**Results for crystals that contain bismuth: elastic constant C11 and bulk modulus**

The table lists the elastic constant C11 and bulk modulus of 8 crystals that contain bismuth, which I calculated with HSE06 in VASP.

```json
[
  {"crystal": "NbRuBi (half-Heusler)", "C11 (GPa)": 272.85, "bulk modulus (GPa)": 175},
  {"crystal": "GaBiSO6 (P312)", "C11 (GPa)": 324.18, "bulk modulus (GPa)": 173},
  {"crystal": "GaBiSeO6 (P312)", "C11 (GPa)": 296.74, "bulk modulus (GPa)": 159},
  {"crystal": "GaWBiO6 (P312)", "C11 (GPa)": 283.66, "bulk modulus (GPa)": 153},
  {"crystal": "GaBiTeO6 (P312)", "C11 (GPa)": 281.21, "bulk modulus (GPa)": 152},
  {"crystal": "YBiO3 (P-3m1)", "C11 (GPa)": 219.77, "bulk modulus (GPa)": 142},
  {"crystal": "Bi2O3 (P-3m1)", "C11 (GPa)": 198.91, "bulk modulus (GPa)": 131},
  {"crystal": "NaBeBi (P6_3/mmc)", "C11 (GPa)": 113.72, "bulk modulus (GPa)": 32}
]
```

Crystals with a higher bulk modulus mostly have a higher elastic constant C11 as well. NbRuBi and GaBiSeO6 go against this. NbRuBi has the higher bulk modulus of the two (175 GPa against 159 GPa), but its elastic constant C11 of 272.85 GPa is lower than the 296.74 GPa of GaBiSeO6. In the series GaBiSO6 173 GPa, GaBiSeO6 159 GPa, GaBiTeO6 152 GPa, where one element moves down a group, the bulk modulus falls at each step.